For each of 15 films that contain indium, the workflow calculated the mean nearest-neighbour distance and surface energy with MACE-MPA-0+D3(BJ), using MACE. The results are collected in the following table.

| crystal | crystal structure | film | mean nearest-neighbour distance (Å) | surface energy (J/m²) |
|---|---|---|---|---|
| In2PN(11-20) | P3m1 | 5.8 Å | 2.2256 | 0.819 |
| ScInN2(11-20) | P3m1 | 3.6 Å | 2.0252 | 1.543 |
| Al2Ga2InSb5(11-20) | R3m | 8.9 Å | 2.6626 | 0.638 |
| AlInO3(11-20) | R3c | 5.2 Å | 1.9188 | 1.457 |
| Al2In2PN3(010) | Cm | 8.8 Å | 1.9822 | 1.320 |
| Ga2InAs2P(100) | Imm2 | 4.0 Å | 2.4099 | 0.711 |
| InSb(110) | zinc blende | 11.7 Å | 2.8166 | 0.602 |
| GaInS3(11-20) | R3c | 12.7 Å | 2.3065 | 0.423 |
| InS(010) | Pnnm | 10.7 Å | 2.5843 | 0.848 |
| In3SbAsP(100) | Imm2 | 8.7 Å | 2.6176 | 0.619 |
| YScInN3(11-20) | P3m1 | 10.0 Å | 2.1928 | 2.207 |
| GaIn2P3(010) | Imm2 | 12.1 Å | 2.4375 | 0.843 |
| In3AsPN(010) | Cm | 8.1 Å | 2.2776 | 0.732 |
| CuInS2(110) | I-42d | 5.8 Å | 2.2982 | 0.676 |
| In5AsP4(100) | Imm2 | 6.4 Å | 2.5374 | 0.755 |

Of the crystals in the table, YScInN3(11-20) has the highest surface energy, at 2.207 J/m², and GaInS3(11-20) the lowest surface energy, at 0.423 J/m². As a broad tendency, the crystals with a larger mean nearest-neighbour distance are the ones with a lower surface energy, though not in every case. Not every pair fits the tendency. The mean nearest-neighbour distance of InS(010) (2.5843 Å) is larger than that of CuInS2(110) (2.2982 Å), but the surface energy of InS(010), 0.848 J/m², is higher than the 0.676 J/m² found for CuInS2(110).